### Calculated band gap and volume per atom for crystals of space group Pnma

Values of band gap and volume per atom were calculated for 14 crystals of space group Pnma using rev-vdW-DF2 in CP2K 2026.2 and are tabulated here. The column for mean atomic mass is derived from the formula of each crystal and involves no calculation.

```json
[
  {"crystal": "PbH3F", "band gap (eV)": 4.2, "volume per atom (Å³)": 16.1, "mean atomic mass (u)": 45.84},
  {"crystal": "SrZrO3", "band gap (eV)": 3.7, "volume per atom (Å³)": 14.1, "mean atomic mass (u)": 45.37},
  {"crystal": "CsSnCl3", "band gap (eV)": 2.7, "volume per atom (Å³)": 32.7, "mean atomic mass (u)": 71.59},
  {"crystal": "CsSnBr3", "band gap (eV)": 2.4, "volume per atom (Å³)": 37.3, "mean atomic mass (u)": 98.27},
  {"crystal": "Ba2CdS3", "band gap (eV)": 2.0, "volume per atom (Å³)": 28.7, "mean atomic mass (u)": 80.54},
  {"crystal": "MoO3", "band gap (eV)": 1.7, "volume per atom (Å³)": 12.9, "mean atomic mass (u)": 35.99},
  {"crystal": "SbSI", "band gap (eV)": 1.5, "volume per atom (Å³)": 30.5, "mean atomic mass (u)": 93.57},
  {"crystal": "BiSeI", "band gap (eV)": 1.4, "volume per atom (Å³)": 34.2, "mean atomic mass (u)": 138.28},
  {"crystal": "Ga2Se3", "band gap (eV)": 0.9, "volume per atom (Å³)": 26.6, "mean atomic mass (u)": 75.27},
  {"crystal": "Sb2Se3", "band gap (eV)": 0.8, "volume per atom (Å³)": 28.5, "mean atomic mass (u)": 96.09},
  {"crystal": "GeTe", "band gap (eV)": 0.6, "volume per atom (Å³)": 28.6, "mean atomic mass (u)": 100.11},
  {"crystal": "Sc2Se3", "band gap (eV)": 0.2, "volume per atom (Å³)": 21.2, "mean atomic mass (u)": 65.37},
  {"crystal": "RuGe", "band gap (eV)": 0.0, "volume per atom (Å³)": 15.2, "mean atomic mass (u)": 86.85},
  {"crystal": "NiGe", "band gap (eV)": 0.0, "volume per atom (Å³)": 13.9, "mean atomic mass (u)": 65.66}
]
```

Of the crystals in the table, CsSnBr3 has the largest volume per atom, at 37.3 Å³, and MoO3 has the smallest volume per atom, at 12.9 Å³. Ranked by mean atomic mass, the crystals largely follow the same ranking in volume per atom, but the match is not exact.

The tendency does not hold for Sb2Se3 and CsSnCl3. Although Sb2Se3 has a higher mean atomic mass (96.09 u against 71.59 u), its volume per atom is smaller (28.5 Å³ against 32.7 Å³). Likewise, GeTe has a higher mean atomic mass than SbSI (100.11 u and 93.57 u), while its volume per atom of 28.6 Å³ is smaller than the 30.5 Å³ found for SbSI.